Each of the 16 crystals of space group P-3m1 in this table has its density, c-axis Drude plasma energy and product of resistivity and mean free path from a PBE calculation run in VASP.

| crystal | density (g/cm³) | c-axis Drude plasma energy (eV) | resistivity × mean free path (×10⁻¹⁶ Ω m²) |
|---|---|---|---|
| Al3Ru | 4.892 | 7.551 | 8.0 |
| Ni2Ge3 | 7.366 | 6.611 | 8.3 |
| AgAuSn2 | 9.399 | 5.922 | 11.1 |
| Zr2NbCN2 | 7.303 | 5.806 | 10.5 |
| Al3CoRu2 | 7.300 | 5.286 | 8.9 |
| Al3Pd2 | 6.002 | 5.014 | 14.2 |
| Au5Mo | 16.992 | 4.795 | 13.8 |
| Ni3AuSn2 | 11.032 | 4.606 | 10.7 |
| Al3Ni2 | 4.744 | 4.557 | 13.5 |
| Al3NiRu2 | 7.258 | 4.447 | 15.1 |
| Al3Pt2 | 9.604 | 4.247 | 17.1 |
| In3Pt2 | 11.737 | 4.078 | 18.5 |
| Ti2CrCN2 | 5.455 | 4.046 | 13.1 |
| Ga3Pt2 | 11.696 | 3.846 | 18.1 |
| Zr2HfC3 | 8.524 | 3.260 | 30.6 |
| LaAl2Ge2 | 4.924 | 1.904 | 18.6 |

Sorting the table by product of resistivity and mean free path reveals a broad trend: crystals with a larger product of resistivity and mean free path mostly have a lower c-axis Drude plasma energy. One pair that goes against it is Al3Pd2 and Ti2CrCN2. Although Al3Pd2 has the larger product of resistivity and mean free path, 14.2 ×10⁻¹⁶ Ω m² compared with 13.1 ×10⁻¹⁶ Ω m², its c-axis Drude plasma energy of 5.014 eV is higher than the 4.046 eV of Ti2CrCN2. No other crystal in the table reaches the product of resistivity and mean free path of Zr2HfC3, 30.6 ×10⁻¹⁶ Ω m², and none falls below that of Al3Ru, 8.0 ×10⁻¹⁶ Ω m². Down a group, the product of resistivity and mean free path grows at each step in this series: Al3Ni2 13.5 ×10⁻¹⁶ Ω m², Al3Pd2 14.2 ×10⁻¹⁶ Ω m², Al3Pt2 17.1 ×10⁻¹⁶ Ω m². PBE usually gives volumes slightly larger than measured, and so densities slightly too low.